Density of states near the Fermi level and formation energy, calculated with PBE in Quantum ESPRESSO, for 11 crystals of space group I4/mmm that contain nitrogen. Values are below.

```
crystal     DOS within 0.2 eV of the Fermi level (states/eV per atom)  formation energy (eV/atom)
Hf2TiN3                                                         0.344                     −1.7231
ZrHf2Ti2N5                                                      0.382                     −1.7092
Ti5C2N3                                                         0.352                     −1.4316
HfTi2CN2                                                        0.383                     −1.4293
HfNb2N3                                                         0.409                     −1.2579
ZrNb2N3                                                         0.411                     −1.2357
HfNb4N5                                                         0.376                     −1.1685
ZrV2N3                                                          0.678                     −1.1569
ZrTa2N3                                                         0.395                     −1.1462
Nb2RuN3                                                         0.504                     −0.4471
ZnN2                                                            0.525                      1.0436
```

Density of states near the Fermi level runs from 0.344 states/eV per atom for Hf2TiN3 up to 0.678 states/eV per atom for ZrV2N3. Sorting by density of states near the Fermi level roughly sorts by formation energy too. A higher density of states near the Fermi level mostly goes with a higher formation energy. HfTi2CN2 is an exception with respect to HfNb4N5. Its density of states near the Fermi level is higher (0.383 states/eV per atom against 0.376 states/eV per atom), but its formation energy is lower (−1.4293 eV/atom against −1.1685 eV/atom). The 4 crystals that contain titanium average 0.365 states/eV per atom in density of states near the Fermi level. The others average 0.471 states/eV per atom.